## Crystals that contain indium and their density, volume per atom and formation energy

For 6 crystals that contain indium, we compute the density, volume per atom and formation energy with PBE, using the unnamed code, and collect the results in the table below. The formula of each crystal fixes its mean atomic mass, so this column is not a result of the calculations.

```
crystal	mean atomic mass (u)	density (g/cm³)	volume per atom (Å³)	formation energy (eV/atom)
Sc3InN4 (P-6m2)	38.2	4.6	13.93	-1.27
Sc3InB (Pm-3m)	52.1	4.2	20.61	-0.41
InBrO (Fddd)	70.2	6.2	18.89	-0.85
In3As2P (I-4m2)	87.5	5.1	28.52	-0.23
MgIn2Sn (Cmmm)	93.2	6.0	25.83	-0.04
GaIn2BSb4 (Pm)	99.7	5.5	29.84	0.17
```

At 0.17 eV/atom, the formation energy of GaIn2BSb4 is the highest formation energy in the table. The lowest formation energy belongs to Sc3InN4, with -1.27 eV/atom. The formation energy and the volume per atom mostly rise together: a higher formation energy usually comes with a larger volume per atom. The trend breaks for MgIn2Sn and In3As2P. Although the formation energy of MgIn2Sn is higher (-0.04 eV/atom, compared with -0.23 eV/atom for In3As2P), the volume per atom of MgIn2Sn is smaller (25.83 Å³, compared with 28.52 Å³).